Table of formation energy, volume per atom, basal-plane lattice thermal conductivity at 300 K and maximum zone-centre phonon frequency without LO shift for crystals that contain nitrogen

Each row holds one of 8 crystals that contain nitrogen. The columns give the formation energy, volume per atom, basal-plane lattice thermal conductivity at 300 K and maximum zone-centre phonon frequency without LO shift, calculated with r2SCAN in the unnamed code.

| crystal | structure | formation energy (eV/atom) | volume per atom (Å³) | basal-plane lattice thermal conductivity at 300 K (W/(m K)) | max. phonon at Γ, no LO shift (cm⁻¹) |
|---|---|---|---|---|---|
| GaIn2N3 | I-4m2 | -0.23 | 14.084 | 78.10 | 625.80 |
| Si3Ge3N8 | R-3m | -0.51 | 9.066 | 48.73 | 905.73 |
| GaN | R3m | -0.65 | 11.372 | 176.95 | 723.55 |
| AlGaInN3 | P3m1 | -0.69 | 12.399 | 93.78 | 775.20 |
| Al4GaN5 | R-3m | -1.19 | 8.463 | 26.54 | 858.40 |
| YSc2In2N5 | R3m | -1.20 | 12.511 | 10.39 | 620.94 |
| Si3N4 | P6_3/m | -1.28 | 10.397 | 134.92 | 1068.60 |
| Al5InN6 | P3m1 | -1.31 | 11.210 | 142.54 | 867.61 |

In most cases, the crystal with the larger volume per atom has the lower maximum zone-centre phonon frequency without LO shift. Some pairs break this pattern. Si3N4 and Al4GaN5 form an exception. The volume per atom of Si3N4 is 10.397 Å³, against 8.463 Å³ for Al4GaN5. The maximum zone-centre phonon frequency without LO shift of Si3N4 is 1068.60 cm⁻¹, which is higher than the 858.40 cm⁻¹ of Al4GaN5. Si3N4 has the highest maximum zone-centre phonon frequency without LO shift, with 1068.60 cm⁻¹. YSc2In2N5 has the lowest, with 620.94 cm⁻¹.